Below are PBE values of outward shift of the neighbours and defect formation energy for 14 point defects in crystals that contain tantalum, obtained with the unnamed plane-wave code.

```
crystal     crystal structure                                                     defect  mean outward shift of neighbours (Å)  defect formation energy (eV)
TaMoN2                  P-3m1          Ta-on-Mo antisite (site 1 of 2), cell of 32 atoms                                 0.000                          -1.1
Ta3Ge                   Pm-3n                               Ge vacancy, cell of 31 atoms                                 0.021                           3.7
TaSnS2               P6_3/mmc                               Ta vacancy, cell of 31 atoms                                -0.008                           4.5
TiTa2NbC4                 R3m                               Nb vacancy, cell of 31 atoms                                 0.040                           5.2
Ti3TaSi3Ge               Pmm2                        Ta-on-Ge antisite, cell of 32 atoms                                -0.026                           0.8
TaNbP2O10                P4mm                  O vacancy (site 3 of 4), cell of 27 atoms                                 0.231                           6.7
TiTaAl4                  Amm2                 Al vacancy (site 2 of 4), cell of 35 atoms                                -0.036                           1.6
TaW3Si8                I4/mmm  Si vacancy (next to 5 Si, 2 Ta and 3 W), cell of 23 atoms                                -0.017                           2.6
TiTaN2                  P-3m1                        Ti-on-Ta antisite, cell of 36 atoms                                -0.026                          -1.1
TaNb3AsP3                Pmm2        Nb vacancy (next to 4 As and 2 P), cell of 31 atoms                                -0.066                           3.6
LiTaO3                    R3c                                O vacancy, cell of 39 atoms                                 0.029                           6.4
HfTaC2                   R-3m                               Hf vacancy, cell of 27 atoms                                 0.061                           5.9
Sc5Ta5Ge6                  Pm                 Sc vacancy (site 4 of 4), cell of 31 atoms                                -0.012                           2.6
TaWO4                 P-42_1m                               Ta vacancy, cell of 23 atoms                                 0.119                           2.7
```

Outward shift of the neighbours and defect formation energy tend to increase together across the table. Counter to this, the defect formation energy of the Ta-on-Mo antisite in TaMoN2 (-1.1 eV) is lower than that of the Nb vacancy in TaNb3AsP3 (3.6 eV), although the Ta-on-Mo antisite in TaMoN2 has the larger outward shift of the neighbours (0.000 Å against -0.066 Å). The outward shift of the neighbours ranges from -0.066 Å for the Nb vacancy in TaNb3AsP3 to 0.231 Å for the O vacancy in TaNbP2O10. The mean outward shift of the neighbours is 0.126 Å for the 3 crystals that contain oxygen and -0.006 Å for all others.